## The distance to the site's neighbours and change in volume per atom of silicon-doped crystals as calculated

Here we gather the calculated distance to the site's neighbours and change in volume per atom of 10 silicon-doped crystals. Every value was obtained with PBEsol using the unnamed plane-wave code.

```
crystal	crystal structure	defect	mean distance to neighbours (Å)	change in volume (%)
AlPd	P2_13	Si-doped, cell of 32 atoms	2.55	-0.4
GaIn3BiAs3	Amm2	Si-doped, cell of 32 atoms	2.54	-0.8
AlNi	CsCl type	Si-doped, cell of 32 atoms	2.57	1.2
ZnGeP2	I-42d	Si-doped, cell of 32 atoms	2.37	0.4
Ga3InCu4O8	P2/m	Si-doped, cell of 32 atoms	1.85	-0.3
Ga3In3As5P	R3	Si-doped, cell of 48 atoms	2.38	-0.9
Cu3N	ReO3 type	Si-doped, cell of 32 atoms	2.37	-2.1
AlN	wurtzite	Si-doped, cell of 48 atoms	1.78	0.1
InCuTe2	I-42d	Si-doped, cell of 32 atoms	2.70	-0.9
Ga2InSbAs2	Imm2	Si-doped, −1% biaxial strain in the (001) plane, cell of 30 atoms	2.46	0.1
```

Knowing the change in volume per atom of a crystal in this table tells us little about its distance to the site's neighbours, since the two are not related in any evident way. Of all the crystals in the table, Si-doped InCuTe2 has the largest distance to the site's neighbours, at 2.70 Å, whereas Si-doped AlN has the smallest distance to the site's neighbours, at 1.78 Å.